### Calculated maximum zone-centre phonon frequency without LO shift and volume per atom for crystals that contain tantalum

The following table contains calculated values: the maximum zone-centre phonon frequency without LO shift and volume per atom of 13 crystals that contain tantalum, obtained with PBEsol in VASP 6.6.1.

| crystal | max. phonon at Γ, no LO shift (cm⁻¹) | volume per atom (Å³) |
|---|---|---|
| TaVC2 (P4/mmm) | 703.02 | 10.02 |
| Li2TaNbO6 (R-3) | 890.25 | 10.58 |
| LiTaO3 (R-3c) | 907.59 | 10.63 |
| ScTaH2 (Pmmm) | 1484.86 | 11.16 |
| TaVN (P3m1) | 589.73 | 11.83 |
| RbNaTa2O6 (Amm2) | 859.04 | 12.68 |
| TaCu3 (Cu3Au type) | 178.99 | 13.36 |
| TaNbSi2 (Heusler) | 271.11 | 15.27 |
| TaP (rock salt) | 281.93 | 15.77 |
| TaSi (rock salt) | 370.76 | 16.62 |
| TaSiBi (P4/nmm) | 353.92 | 19.16 |
| YTaS4 (P-4m2) | 362.88 | 20.35 |
| TaNbBi2 (Cm) | 216.22 | 22.35 |

The volume per atom is largest for TaNbBi2, at 22.35 Å³, and smallest for TaVC2, at 10.02 Å³. In general, a larger volume per atom goes together with a lower maximum zone-centre phonon frequency without LO shift. Not every pair follows this pattern. For YTaS4 the volume per atom is 20.35 Å³ and for TaCu3 it is 13.36 Å³, so YTaS4 has the larger volume per atom, yet the maximum zone-centre phonon frequency without LO shift of YTaS4, 362.88 cm⁻¹, is higher than the 178.99 cm⁻¹ of TaCu3. Of the crystals in the table, 3 contain oxygen. Their mean volume per atom is 11.30 Å³, and that of the others 15.59 Å³.